## Change in volume per atom and substitution energy for point defects in crystals that contain phosphorus

This table holds calculated change in volume per atom and substitution energy for 12 point defects in crystals that contain phosphorus. The method is PBEsol, and the program is the unnamed code.

| crystal | crystal structure | defect | change in volume (%) | substitution energy (eV) |
|---|---|---|---|---|
| CaZnNiP2 | I-4m2 | Ag-doped, cell of 25 atoms | 3.953 | 1.057 |
| Ga3InP4 | Amm2 | Te-doped, cell of 32 atoms | 3.084 | 1.030 |
| GaAlP2 | I-42d | In-doped, cell of 32 atoms | 1.337 | 0.857 |
| AlGaSbP | R3m | O-doped, cell of 28 atoms | 0.825 | -1.006 |
| Ga2In5As5P2 | R3m | S-doped, cell of 42 atoms | 0.293 | -0.119 |
| Ba3Zn2Au2P4 | P-3m1 | Al-doped, cell of 44 atoms | 0.145 | -0.126 |
| BaCuSi2P3 | P2_1/m | Al-doped, cell of 28 atoms | 0.134 | 0.204 |
| In4CdP4S | R3m | Ge-doped, cell of 40 atoms | -0.463 | 1.032 |
| GaIn3P4 | Cm | Ti-doped, cell of 32 atoms | -0.690 | 0.012 |
| Sc7P3 | P6_3mc | Nb-doped, cell of 40 atoms | -0.739 | 0.180 |
| Ga5As3P2 | R3m | N-doped, cell of 40 atoms | -2.432 | 1.303 |
| AlInSbP | R3m | S-doped, cell of 28 atoms | -2.556 | -1.117 |

Substitution energy ranges from -1.117 eV for S-doped AlInSbP to 1.303 eV for N-doped Ga5As3P2. No clear link between substitution energy and change in volume per atom appears here. The 3 entries that contain aluminium average -0.422 eV in substitution energy, against 0.508 eV for all other entries. For Te-doped Ga3InP4 and Ge-doped In4CdP4S, substitution energy is nearly equal (1.030 eV against 1.032 eV), while change in volume per atom differs clearly (3.084 % against -0.463 %).

The defects are neutral. Their energies are for atoms exchanged with the pure elements.